# Crystals that contain tantalum, electronic permittivity, static permittivity, Young's modulus and volume per atom from calculation

The electronic permittivity, static permittivity, Young's modulus and volume per atom of 12 crystals that contain tantalum were calculated with PBEsol in VASP 6.6.1 and are tabulated below.

| crystal | electronic relative permittivity | static relative permittivity | Young's modulus (GPa) | volume per atom (Å³) |
|---|---|---|---|---|
| ScTaO4 (I-4m2) | 4.8 | 31 | 150.50 | 13.12 |
| LiLa2TaO6 (P2_1/c) | 4.8 | 30 | 141.55 | 12.71 |
| LiTaO3 (R3c) | 5.2 | 40 | 222.54 | 10.53 |
| ScTaO4 (P2/c) | 5.1 | 23 | 196.71 | 11.60 |
| NaLi2TaSe3S (Cm) | 3.0 | 4 | 9.88 | 33.44 |
| Ta2CdO6 (C2/m) | 4.5 | 15 | 130.09 | 13.34 |
| Li4TaAlO6 (Amm2) | 3.3 | 11 | 117.53 | 10.54 |
| YTaO4 (I4_1/amd) | 4.0 | 12 | 115.68 | 14.46 |
| ScTaO4 (P2_1) | 5.6 | 22 | 256.55 | 10.81 |
| CaTa2O6 (P-31m) | 4.3 | 20 | 136.49 | 13.23 |
| Cs3TaO8 (I-42m) | 3.0 | 9 | 31.45 | 18.60 |
| NaTaO2 (P6_3/mmc) | 7.4 | 10 | 278.18 | 10.82 |

Crystals with a higher electronic permittivity generally have a higher Young's modulus. The tendency does not hold for Ta2CdO6 and CaTa2O6: the electronic permittivity of Ta2CdO6 is higher (4.5 against 4.3), while its Young's modulus is lower (130.09 GPa against 136.49 GPa). The highest Young's modulus, 278.18 GPa, belongs to NaTaO2, the lowest, 9.88 GPa, to NaLi2TaSe3S. Crystals that contain scandium, 3 in number, average a Young's modulus of 201.25 GPa, the others 131.49 GPa.